For 7 crystals of space group Pm that contain carbon, the volume per atom and density were calculated with AM05 using SIESTA, and the results are collected in the table below.

```
crystal      volume per atom (Å³)  density (g/cm³)
V2W3C2N3                     9.53            12.53
HfTa2NbV2C4                 11.99            10.85
TiNb5W2C4                   13.18             9.75
TiTa2NbV2C4                 11.55             9.38
Ge5Sn2C                     23.36             5.44
SiGe10Sn4C                  24.26             5.31
Si4Sn3C                     23.08             4.32
```

The density and the volume per atom broadly move in opposite directions: entries whose density is higher mostly have a volume per atom that is smaller. An exception is HfTa2NbV2C4 compared with TiTa2NbV2C4: although the density of HfTa2NbV2C4 is higher (10.85 g/cm³ against 9.38 g/cm³), its volume per atom is larger (11.99 Å³ against 11.55 Å³).

The higher density of HfTa2NbV2C4 compared with TiTa2NbV2C4, despite its larger volume per atom, is explained by its mean atomic mass: 78 u, as opposed to 65 u. Splitting the table, the 3 entries that contain tin average 23.57 Å³ in volume per atom, compared with 11.56 Å³ for the others. In terms of volume per atom, SiGe10Sn4C (24.26 Å³) and V2W3C2N3 (9.53 Å³) mark the two ends of the range.